### Computed maximum zone-centre phonon frequency without LO shift and formation energy for crystals that contain oxygen

Calculations with SevenNet-l3i5 in SevenNet gave the maximum zone-centre phonon frequency without LO shift and formation energy of 8 crystals that contain oxygen, which are listed in the table.

```json
[
  {"crystal": "Mg2HgO3 (Immm)", "max. phonon at Γ, no LO shift (cm⁻¹)": 485.22, "formation energy (eV/atom)": -1.7192},
  {"crystal": "Mg5ZnO6 (R3)", "max. phonon at Γ, no LO shift (cm⁻¹)": 525.70, "formation energy (eV/atom)": -2.4299},
  {"crystal": "Cu3SeO2 (P-6m2)", "max. phonon at Γ, no LO shift (cm⁻¹)": 559.57, "formation energy (eV/atom)": -0.2451},
  {"crystal": "ZrNb2Pb3O9 (P4/mmm)", "max. phonon at Γ, no LO shift (cm⁻¹)": 567.12, "formation energy (eV/atom)": -2.0714},
  {"crystal": "HfTi2PbO6 (R32)", "max. phonon at Γ, no LO shift (cm⁻¹)": 567.73, "formation energy (eV/atom)": -2.5003},
  {"crystal": "ScTaO4 (I-4m2)", "max. phonon at Γ, no LO shift (cm⁻¹)": 657.69, "formation energy (eV/atom)": -3.1829},
  {"crystal": "Ba3MgNb2O9 (P-3m1)", "max. phonon at Γ, no LO shift (cm⁻¹)": 749.53, "formation energy (eV/atom)": -2.8606},
  {"crystal": "SrTi2SnO6 (P4mm)", "max. phonon at Γ, no LO shift (cm⁻¹)": 837.76, "formation energy (eV/atom)": -2.6830}
]
```

The formation energy mostly fell as the maximum zone-centre phonon frequency without LO shift rose across the table. SrTi2SnO6 (maximum zone-centre phonon frequency without LO shift 837.76 cm⁻¹, formation energy −2.6830 eV/atom) and ScTaO4 (maximum zone-centre phonon frequency without LO shift 657.69 cm⁻¹, formation energy −3.1829 eV/atom) did not fit: the crystal with the higher maximum zone-centre phonon frequency without LO shift had the higher formation energy. The maximum zone-centre phonon frequency without LO shift hardly differed between Cu3SeO2 (559.57 cm⁻¹) and ZrNb2Pb3O9 (567.12 cm⁻¹), while the formation energy did: −0.2451 eV/atom against −2.0714 eV/atom.